## Films with (100) faces, with calculated mean nearest-neighbour distance, electron affinity, surface energy and ionisation energy

Listed below are 13 films with (100) faces with their mean nearest-neighbour distance, electron affinity, surface energy and ionisation energy, as calculated with PBEsol in Quantum ESPRESSO 7.5.

```
crystal,crystal structure,film,mean nearest-neighbour distance (Å),electron affinity (eV),surface energy (J/m²),ionisation energy (eV)
WO3(100),P4/ncc,10.5 Å,1.782,7.1,0.908,8.6
LiZnPS4(100),I-4,5.7 Å,2.110,3.7,0.304,6.3
CoF2(100),rutile,9.2 Å,1.961,5.6,0.668,5.7
Al3Cu2AgO6(100),C2/m,6.5 Å,1.811,5.3,2.872,5.6
Al2GaN3(100),Cmc2_1,4.7 Å,1.833,3.7,2.510,5.5
CdAg2SiTe4(100),I-42m,12.5 Å,2.607,4.6,0.447,5.4
CdHg4Te5(100),I-4m2,9.2 Å,2.771,4.3,0.200,4.9
AlIn2Sb3(100),I-4m2,4.5 Å,2.709,3.8,0.429,4.9
In5Sb3P2(100),Imm2,8.9 Å,2.616,3.9,0.477,4.8
Pb2SeS(100),P4/nmm,8.6 Å,2.783,3.5,0.335,4.6
Sc2InN3(100),C2/m,6.8 Å,2.226,3.4,1.072,4.1
LaCuSeO(100),P4/nmm,4.0 Å,2.329,2.9,0.740,4.0
NaCuSe(100),P4/nmm,6.0 Å,2.530,3.2,0.420,3.5
```

The crystals with the higher surface energy generally had the smaller mean nearest-neighbour distance. Not every crystal followed this tendency. In5Sb3P2(100), with a surface energy of 0.477 J/m², had a higher surface energy than LiZnPS4(100) (0.304 J/m²), yet its mean nearest-neighbour distance of 2.616 Å was larger than the 2.110 Å of LiZnPS4(100). Of the crystals listed, Al3Cu2AgO6(100) had the highest surface energy, 2.872 J/m², and CdHg4Te5(100) had the lowest surface energy, 0.200 J/m². For the 3 crystals that contain aluminium, the mean surface energy came to 1.937 J/m². The remaining crystals averaged 0.557 J/m².